This table covers 8 crystals that contain rhodium. Their mean nearest-neighbour distance, density of states near the Fermi level, formation energy and density were calculated with PBEsol using VASP 6.6.1.

```
crystal	mean nearest-neighbour distance (Å)	DOS within 0.2 eV of the Fermi level (states/eV per atom)	formation energy (eV/atom)	density (g/cm³)
AlCuAgRh (F-43m)	2.6249	0.44	-0.23	8.98
Co7Rh (C2/m)	2.4465	1.23	0.05	9.81
RhPb (R-3m)	2.7816	0.52	0.14	13.47
CoRh (CsCl type)	2.5303	1.62	0.22	10.77
Rh3Si2 (P-3m1)	2.3989	0.24	-0.86	8.86
NbRh6Mo (P-6m2)	2.6804	0.69	-0.42	11.96
Al5Rh4Ir (P4/m)	2.5731	0.27	-1.07	9.31
Pt2Rh (CdI2 type)	2.7081	1.81	0.00	18.79
```

In this set the density is highest for Pt2Rh (18.79 g/cm³) and lowest for Rh3Si2 (8.86 g/cm³). The density and the mean nearest-neighbour distance mostly rise together in this table. Co7Rh runs against this tendency: its density of 9.81 g/cm³ is higher than that of AlCuAgRh (8.98 g/cm³), yet its mean nearest-neighbour distance, 2.4465 Å, is smaller than the 2.6249 Å of AlCuAgRh.